### Calculated mean nearest-neighbour distance and surface energy of films with (001) faces that contain carbon

Here I collect 14 films with (001) faces that contain carbon together with their mean nearest-neighbour distance and surface energy. All values come from my own PET-OMAD-S calculations in UPET.

\begin{tabular}{lrrrr}
\hline
crystal & crystal structure & film & mean nearest-neighbour distance (Å) & surface energy (J/m²) \\
\hline
Li2CO3(001) & C2/c & 5.8 Å & 1.48 & 0.20 \\
Si2C(001) & Fd-3m & 6.1 Å & 1.98 & 0.88 \\
MgC2(001) & I4/mmm & 14.1 Å & 1.57 & 1.06 \\
Ti3CN2(001) & I4/mmm & 12.7 Å & 2.08 & 1.26 \\
ScC(001) & rock salt & 13.9 Å & 2.30 & 1.38 \\
NbC(001) & rock salt & 11.1 Å & 2.15 & 1.45 \\
Ta2NbC3(001) & I4/mmm & 20.2 Å & 2.18 & 1.55 \\
TaC(001) & rock salt & 13.3 Å & 2.16 & 1.61 \\
ScZr2C3(001) & I4/mmm & 6.9 Å & 2.26 & 1.70 \\
ZrC(001) & rock salt & 7.1 Å & 2.27 & 1.82 \\
Hf2NbC3(001) & I4/mmm & 6.8 Å & 2.20 & 1.84 \\
HfC(001) & rock salt & 9.2 Å & 2.25 & 1.93 \\
ZrTa2C3(001) & I4/mmm & 6.8 Å & 2.20 & 1.93 \\
Hf3C2N(001) & Immm & 14.6 Å & 2.22 & 4.09 \\
\hline
\end{tabular}

- At one end of the range in surface energy stands Hf3C2N(001) with 4.09 J/m², at the other Li2CO3(001) with 0.20 J/m².
- As a rough rule, the larger the mean nearest-neighbour distance, the higher the surface energy, with some exceptions.
- I would point to ScC(001) and Hf2NbC3(001) as a case that goes against this. Although ScC(001) has the larger mean nearest-neighbour distance (2.30 Å, compared with 2.20 Å), its surface energy (1.38 J/m²) is lower than that of Hf2NbC3(001) (1.84 J/m²).
- If I average the surface energy over the 3 crystals that contain hafnium, I get 2.62 J/m². For the rest the mean is 1.35 J/m².
- With 2.25 Å and 2.22 Å, HfC(001) and Hf3C2N(001) are almost equal in mean nearest-neighbour distance. Their surface energy, however, is 1.93 J/m² and 4.09 J/m².